For 11 crystals of space group C2/m, minimum direct gaps were computed at the HSE06 level with VASP 6.6.1, as listed below. All geometries come from a prior relaxation with LDA. Mean atomic mass comes from the formula, not from the calculations.

| crystal | minimum direct gap (eV) | mean atomic mass (u) |
|---|---|---|
| Ge4Te2SeS | 0.29 | 82.09 |
| Li2TaSbN4 | 2.05 | 46.58 |
| Si3Ge | 1.51 | 39.22 |
| ScInCu2O4 | 2.83 | 43.86 |
| Pb4Te2SeS | 0.82 | 149.38 |
| Si5Sn | 0.70 | 43.19 |
| AlInCu2O4 | 2.79 | 41.61 |
| Li2HfO3 | 6.35 | 40.06 |
| HfSi3O8 | 5.36 | 32.56 |
| Li2MnO3 | 4.27 | 19.47 |
| Si3GeO8 | 6.28 | 23.74 |

The mean atomic mass and the minimum direct gap tend to move in opposite directions across the table. The trend breaks for ScInCu2O4 and Si3Ge. Although the mean atomic mass of ScInCu2O4 is higher, at 43.86 u against 39.22 u, its minimum direct gap of 2.83 eV is larger than the 1.51 eV of Si3Ge. Li2HfO3 and Li2MnO3 also go against the tendency. The mean atomic mass of Li2HfO3 is higher, 40.06 u compared with 19.47 u, while the minimum direct gap of Li2HfO3 is larger, 6.35 eV compared with 4.27 eV for Li2MnO3.